# Density and estimated Vickers hardness of crystals that contain aluminium

Calculated values of density and estimated Vickers hardness are reported here for 8 crystals that contain aluminium. They were obtained with SevenNet at the SevenNet-0 level.

| crystal | structure | density (g/cm³) | estimated Vickers hardness (GPa) |
|---|---|---|---|
| AlGaInN3 | Cm | 5.533 | 12.31 |
| AlGa3InAs5 | Imm2 | 4.851 | 3.67 |
| Al3InSbAs3 | Ima2 | 4.250 | 3.45 |
| Al4Sb3As | Cm | 4.016 | 2.94 |
| Al5InAs6 | Pmm2 | 3.964 | 4.45 |
| Al2In3P5 | Imm2 | 3.841 | 4.55 |
| AlAs | zinc blende | 3.601 | 5.29 |
| Al2Ga3InP6 | P3m1 | 3.596 | 4.34 |

Within this set, the density shows no systematic dependence on the estimated Vickers hardness. AlGaInN3 shows the highest estimated Vickers hardness of all entries, 12.31 GPa. At the other end of the range lies Al4Sb3As, with 2.94 GPa. Of the crystals listed, 5 contain arsenic. Their estimated Vickers hardness averages 3.96 GPa, whereas the remaining crystals average 7.07 GPa.